The table lists work function and density of states near the Fermi level for 10 films that contain barium. All values were calculated at the PBE level with GPAW. Before these calculations, all structures had been relaxed with PBEsol.

```
crystal,crystal structure,film,work function (eV),DOS within 0.2 eV of the Fermi level (states/eV per atom)
BaGe3(10-11),P6_3/mmc,11.5 Å,3.607,0.24
BaCu2As2(101),I4/mmm,3.9 Å,4.326,0.34
Ba4Ca6N5(11-20),–,"9 Å, Ba at the surface",2.005,0.35
BaRh2As2(101),I4/mmm,11.5 Å,4.022,0.51
BaCaSi2(001),–,"8 Å, Ba at the surface",2.110,0.51
BaPd2As2(100),I4/mmm,6.7 Å,3.672,0.54
BaRu2As2(101),I4/mmm,11.8 Å,4.194,0.65
BaNiS2(100),P4/nmm,8.7 Å,3.927,0.68
Ba2BiSb2(001),Immm,5.0 Å,1.657,0.71
BaSr(010),Cmmm,10.1 Å,2.541,1.21
```

The table shows no clear link between density of states near the Fermi level and work function.